### Calculated basal-plane Drude plasma energy and volume per atom for crystals that contain palladium

Here we have 7 crystals that contain palladium, and the table gives their basal-plane Drude plasma energy and volume per atom as we calculate them with PBEsol in the unnamed plane-wave code.

| crystal | basal-plane Drude plasma energy (eV) | volume per atom (Å³) |
|---|---|---|
| In2Au2Pd (P-3m1) | 7.298 | 20.0 |
| Cu2Pd (I4/mmm) | 6.311 | 12.4 |
| PdPt3 (I4/mmm) | 7.237 | 14.9 |
| GaAuPd2Sn (P3m1) | 6.661 | 18.1 |
| AgPd (WC type) | 6.693 | 15.5 |
| In4NiPd (P4/mmm) | 7.520 | 20.3 |
| CuPd3 (I4/mmm) | 5.436 | 13.8 |

If we scan the volume per atom column, In4NiPd comes out on top and Cu2Pd ends up at the bottom. Volume per atom and basal-plane Drude plasma energy tend to move together here: a larger volume per atom usually comes with a higher basal-plane Drude plasma energy. Take GaAuPd2Sn and PdPt3. The volume per atom of GaAuPd2Sn is larger, 18.1 Å³ against 14.9 Å³, but its basal-plane Drude plasma energy, 6.661 eV, is lower than that of PdPt3, 7.237 eV.